Computed bulk modulus, formation energy and mean nearest-neighbour distance for crystals that contain indium

For 8 crystals that contain indium I ran PBEsol calculations in the unnamed plane-wave code to get the bulk modulus, formation energy and mean nearest-neighbour distance. The values are in the table. Not all of these crystals are known to be makeable. Calculations like these cannot settle that, and some exist only on paper.

\begin{tabular}{lrrrr}
\hline
crystal & structure & bulk modulus (GPa) & formation energy (eV/atom) & mean nearest-neighbour distance (Å) \\
\hline
Ga5InN6 & Cm & 176.88 & -0.4605 & 1.9558 \\
Ga2InAs3 & Imm2 & 60.81 & -0.2647 & 2.4762 \\
Ga3InSb2AsP & Cm & 58.03 & -0.1698 & 2.4840 \\
AlGaIn2SbAs3 & Pm & 56.87 & -0.1923 & 2.5346 \\
GaIn5BiP5 & Pmm2 & 61.15 & -0.1390 & 2.5444 \\
InP & rock salt & 85.35 & -0.0337 & 2.7288 \\
InAuPd2 & P3m1 & 141.74 & -0.0631 & 2.7443 \\
InAgAu & half-Heusler & 88.76 & -0.0594 & 2.7582 \\
\hline
\end{tabular}

I get the lowest bulk modulus for AlGaIn2SbAs3 (56.87 GPa) and the highest bulk modulus for Ga5InN6 (176.88 GPa). I find no clear relation between the mean nearest-neighbour distance and the bulk modulus in this table.

For InAuPd2 and InAgAu the mean nearest-neighbour distance is almost the same (2.7443 Å, 2.7582 Å). The bulk modulus is not: 141.74 GPa for InAuPd2, 88.76 GPa for InAgAu. I split the table: the 3 crystals that contain arsenic average 58.57 GPa in bulk modulus, the remaining ones 110.78 GPa.